Here are 6 crystals of space group R3m with their formation energy and maximum atomic spin moment. The values come from PBEsol calculations run in VASP. No calculation is behind the mean atomic mass. It is read off the formula.

```
crystal     formation energy (eV/atom)  max. spin moment of an atom (μB)  mean atomic mass (u)
FeCo3Ni                         0.0289                               2.3                    58
Mn2CdPdSb2                      0.1655                               4.1                    95
Mn3PO7                         -1.8002                               3.6                    28
AlInCu3O6                      -1.2926                               0.6                    39
MgCdCo2O4                      -1.2083                               2.5                    40
TiTa2NbCo8                     -0.2676                               0.2                    81
```

As a rule, though with exceptions, the mean atomic mass is higher where the formation energy is higher. FeCo3Ni and TiTa2NbCo8 go against this. FeCo3Ni has the higher formation energy of the two (0.0289 eV/atom against -0.2676 eV/atom), yet its mean atomic mass is lower: 58 u against 81 u. The highest formation energy belongs to Mn2CdPdSb2 (0.1655 eV/atom), the lowest to Mn3PO7 (-1.8002 eV/atom).